The table below lists the mean nearest-neighbour distance, density, maximum zone-centre phonon frequency without LO shift and minimum optical phonon frequency of 14 crystals that contain indium. All values were calculated with PET-MAD-S 1.6+D3(BJ) in UPET.

```
crystal      structure  mean nearest-neighbour distance (Å)  density (g/cm³)  max. phonon at Γ, no LO shift (cm⁻¹)  min. optical phonon at Γ (cm⁻¹)
AlIn2As2P           Cm                               2.4521             4.81                                   411                            63.18
Sc4InN5         I4/mmm                               2.2191             5.31                                   643                           119.65
AlIn2Sb3          P3m1                               2.7316             5.29                                   313                            33.36
In2S3             R-3m                               2.5737             4.86                                   298                           -97.44
CaIn2Se4           I-4                               2.6367             4.86                                   230                            72.07
Ga3In2N5         I-4m2                               1.9955             6.59                                   676                            88.26
In2TeSe            R3m                               2.7423             5.62                                   218                            35.10
YIn2N3           P-3m1                               2.3480             7.66                                   582                           106.51
InAlSb2          I-42d                               2.6966             5.07                                   315                            45.28
In3SbAsP            Pm                               2.6085             5.46                                   311                            33.70
AlGa3In3As7        R3m                               2.4797             5.28                                   374                            28.41
GaInTe3         Cmc2_1                               2.6740             5.93                                   228                            26.81
InGaZnO4           R3m                               1.9772             6.45                                   653                            90.47
In4Te2SeS           Pm                               2.7007             5.49                                   259                            36.74
```

The maximum zone-centre phonon frequency without LO shift mostly falls as the mean nearest-neighbour distance rises. One exception is AlIn2Sb3. Its mean nearest-neighbour distance of 2.7316 Å exceeds the 2.6367 Å of CaIn2Se4, but its maximum zone-centre phonon frequency without LO shift (313 cm⁻¹) is higher than that of CaIn2Se4 (230 cm⁻¹). Averaged over the 3 crystals that contain nitrogen, the maximum zone-centre phonon frequency without LO shift is 634 cm⁻¹. For the remaining crystals the mean is 328 cm⁻¹. Of all crystals in the table, Ga3In2N5 has the highest maximum zone-centre phonon frequency without LO shift, at 676 cm⁻¹. The lowest maximum zone-centre phonon frequency without LO shift belongs to In2TeSe, at 218 cm⁻¹. In the table of phonon frequencies, a negative value denotes an imaginary frequency. Such a frequency shows that the structure is not stable in this form.